### Calculated gap between filled and empty levels and maximum atomic spin moment for point defects in crystals that contain phosphorus

The table below lists the gap between filled and empty levels and maximum atomic spin moment of 10 point defects in crystals that contain phosphorus, all calculated with r2SCAN in GPAW 26.7.0.

```
crystal	crystal structure	defect	gap between filled and empty levels (eV)	max. spin moment of an atom (μB)
CrPO4	Cmcm	25% Sn	0.00	2.699
MoPO5	P4/n	5% N	0.62	0.862
MgSiP2O8	Amm2	P vacancy (site 2 of 2), cell of 23 atoms	0.64	0.515
Al6P5N	P31m	N interstitial, cell of 37 atoms	0.86	0.249
AlPS4	I-4	Al-on-P antisite, cell of 30 atoms	0.45	0.244
AlIn3P4	P-43m	P interstitial, cell of 33 atoms	0.50	0.208
AlPO4	C222_1	Pb-doped, cell of 24 atoms	0.74	0.195
CdP2	Pna2_1	P vacancy (site 1 of 2), cell of 23 atoms	0.16	0.180
BPO4	I-4	12.5% Zn	0.35	0.139
Al5AsP4	Imm2	P vacancy (site 1 of 2), cell of 29 atoms	0.32	0.064
```

Knowing the maximum atomic spin moment of a crystal in this table does not tell us much about its gap between filled and empty levels. The maximum atomic spin moment ranges from 0.064 μB for the P vacancy in Al5AsP4 up to 2.699 μB for CrPO4 with 25% Sn. The 5 crystals that contain oxygen have a mean maximum atomic spin moment of 0.882 μB, compared with 0.189 μB for the others.